### Band gap, electron affinity and ionisation energy in single layers

The table lists the band gap, electron affinity and ionisation energy of 8 single layers. All values were calculated with r2SCAN+D3(BJ) in GPAW. The geometries come from an earlier relaxation with r2SCAN.

```
crystal      band gap (eV)  electron affinity (eV)  ionisation energy (eV)
MgO                  3.544                   1.648                     5.2
SnO                  3.427                   2.385                     5.8
Al3Se2S              2.303                   3.825                     6.1
InS                  2.205                   4.412                     6.6
InSe                 1.939                   4.280                     6.2
InTe                 1.870                   3.787                     5.7
BiSbTe2Se            0.885                   4.613                     5.5
Bi2Sb2TeSe5          0.872                   4.908                     5.8
```

MgO has the largest band gap in the table, 3.544 eV. Bi2Sb2TeSe5 has the smallest band gap, 0.872 eV. There is a negative tendency. Where the electron affinity is larger, the band gap is mostly smaller. Not every pair fits. For InS the electron affinity is 4.412 eV and the band gap is 2.205 eV. For InTe they are 3.787 eV and 1.870 eV. The band gap of InS is larger, although its electron affinity is larger. Split the table. The 3 crystals that contain tellurium average 1.209 eV in band gap. The others average 2.684 eV.